The table lists elastic constant C11 and mean nearest-neighbour distance for 9 crystals that contain copper. All values were obtained from MACE-MPA-0 calculations in MACE 0.3.16.

| crystal | structure | C11 (GPa) | mean nearest-neighbour distance (Å) |
|---|---|---|---|
| Cu2Ag3PdSn2 | R3m | 128.94 | 2.7978 |
| NiCu3Ag2Sn2 | R3m | 132.60 | 2.6518 |
| Cu3AgPt | R3m | 236.55 | 2.6317 |
| AlCu2Ag | R3m | 153.51 | 2.6044 |
| NiCu3Ir2 | P-3m1 | 362.66 | 2.5694 |
| La2GaNi8Cu | P-6m2 | 188.17 | 2.5317 |
| FeNi4Cu2Pt | P4mm | 241.79 | 2.5220 |
| Al2Ni3Cu | P-6m2 | 286.53 | 2.3963 |
| ErCoCuB2 | I-4m2 | 279.24 | 2.1676 |

We find the smallest mean nearest-neighbour distance for ErCoCuB2, 2.1676 Å, and the largest for Cu2Ag3PdSn2, 2.7978 Å. In general, mean nearest-neighbour distance falls as elastic constant C11 rises in this set. For NiCu3Ir2 and FeNi4Cu2Pt, the trend is reversed: 362.66 GPa against 241.79 GPa in elastic constant C11, but 2.5694 Å against 2.5220 Å in mean nearest-neighbour distance, so the mean nearest-neighbour distance of NiCu3Ir2 is larger.